# Band gaps of crystals of space group Imm2

We run LDA calculations in VASP 6.6.1 on 11 crystals of space group Imm2 and collect their band gaps in the table below. Before these calculations, we relax the crystal structures with a different method, PBE+D3(BJ). We don't compute the mean atomic mass. It follows directly from the chemical formula.

```
crystal     band gap (eV)  mean atomic mass (u)
W3MoS8               0.79                 75.33
Li3AgAuBr5           0.78                 72.52
W3MoO8               0.69                 64.62
Li3AgAuCl5           0.84                 50.29
AlB3As4              0.38                 44.89
Li3AgAuF5            0.00                 42.07
Li3AgAuH5            0.28                 33.07
GaB3P2N2             1.17                 24.01
AlB3P4               0.50                 22.91
AlP3N4               0.00                 21.99
AlB3N4               2.82                 14.43
```

Band gap goes up and down with no clear relation to mean atomic mass in these crystals. The band gap changes direction along this series, where only one element moves down its group: Li3AgAuF5 0.00 eV, Li3AgAuCl5 0.84 eV, Li3AgAuBr5 0.78 eV.